A computational survey of defect formation energy, outward shift of the neighbours and maximum shift of a host atom in point defects in crystals that contain aluminium

Calculated values of the defect formation energy, outward shift of the neighbours and maximum shift of a host atom are presented for 18 point defects in crystals that contain aluminium. The calculations were carried out with SevenNet at the SevenNet-0 level.

```
crystal      crystal structure                                              defect  defect formation energy (eV)  mean outward shift of neighbours (Å)  max. shift of a host atom (Å)
Al5GaN6                   P31m    Ga-on-N antisite (site 1 of 3), cell of 36 atoms                          8.98                                   0.4                           0.82
Al2Ir                   P4/mmm                 Ir-on-Al antisite, cell of 24 atoms                         -0.56                                  -0.2                           0.65
InAlN2                    P3m1          Al vacancy (site 1 of 3), cell of 35 atoms                          7.57                                   0.5                           0.53
AlGa3O6                     R3                        Al vacancy, cell of 39 atoms                         11.75                                   0.2                           0.22
ScAlN2                    R-3m                 Al-on-Sc antisite, cell of 28 atoms                          1.68                                  -0.1                           0.10
Al4CoNi3                 Im-3m                 Ni-on-Al antisite, cell of 32 atoms                          0.87                                   0.1                           0.09
AlFe2Co                 P4/mmm                        Co vacancy, cell of 31 atoms                          1.16                                   0.0                           0.11
Al4CuPt                   I422                 Cu-on-Al antisite, cell of 24 atoms                          0.37                                   0.0                           0.20
Ga3AlAs4                  Amm2                 As-on-Al antisite, cell of 32 atoms                          1.69                                   0.1                           0.06
Al3As2P                  I-4m2  As-on-Al antisite (next to 4 As), cell of 30 atoms                          1.59                                   0.0                           0.05
Al                         fcc                        Al vacancy, cell of 26 atoms                          0.61                                   0.0                           0.02
ScAl2InO6                   R3          Al vacancy (site 2 of 2), cell of 39 atoms                         11.33                                   0.2                           0.19
Al5Cu3                    Pmm2          Al vacancy (site 2 of 4), cell of 31 atoms                         -0.21                                  -0.1                           0.61
Al3Ga2Sb4As                R3m   Sb-on-Al antisite (site 2 of 3), cell of 30 atoms                          1.05                                   0.2                           0.23
Al3GaO6                     Cm           O vacancy (site 2 of 6), cell of 29 atoms                          5.97                                  -0.2                           0.58
Sc3AlO6                     R3                 Sc-on-Al antisite, cell of 40 atoms                         -1.36                                   0.1                           0.15
AlGaO3                     R32                 Al-on-Ga antisite, cell of 40 atoms                         -2.97                                  -0.1                           0.07
AlPd                 CsCl type                        Pd vacancy, cell of 31 atoms                         -0.38                                  -0.1                           0.07
```

Across the table, the maximum shift of a host atom spans from 0.02 Å in the Al vacancy in Al up to 0.82 Å in the Ga-on-N antisite in Al5GaN6. The data provide no clear evidence of a correlation between the maximum shift of a host atom and the defect formation energy. A mean maximum shift of a host atom of 0.48 Å is obtained for the 3 crystals that contain nitrogen, as opposed to 0.22 Å for the rest of the set. Energies are quoted for neutral defects, with the pure elements serving as the reference for exchanged atoms.